# Band gap and formation energy for a set of crystals of space group R-3

The values in the table come from PBEsol calculations in Quantum ESPRESSO and give the band gap and formation energy of 9 crystals of space group R-3. Unlike the other values, the mean atomic mass follows from the formula and requires no calculation.

| crystal | band gap (eV) | formation energy (eV/atom) | mean atomic mass (u) |
|---|---|---|---|
| La3Pt2 | 0.0 | -0.904 | 161.38 |
| La2MgBiO6 | 0.0 | -2.532 | 60.71 |
| Pd3PtAs8 | 0.0 | -0.390 | 92.81 |
| WMo6 | 0.0 | -0.002 | 108.51 |
| YCu3Te3 | 0.5 | -0.476 | 94.62 |
| YCu3Se3 | 0.9 | -0.745 | 73.78 |
| LaPb2BiO6 | 1.5 | -1.618 | 85.83 |
| Li16Ta2N8O | 3.4 | -0.999 | 22.26 |
| Li8GeO6 | 4.2 | -1.931 | 14.94 |

In most cases, a crystal with a larger band gap has a lower mean atomic mass. An exception is YCu3Te3: its band gap of 0.5 eV is larger than that of La2MgBiO6 (0.0 eV), while its mean atomic mass of 94.62 u is higher than that of La2MgBiO6 (60.71 u). The 4 crystals that contain oxygen have a mean band gap of 2.3 eV, the others a mean of 0.3 eV.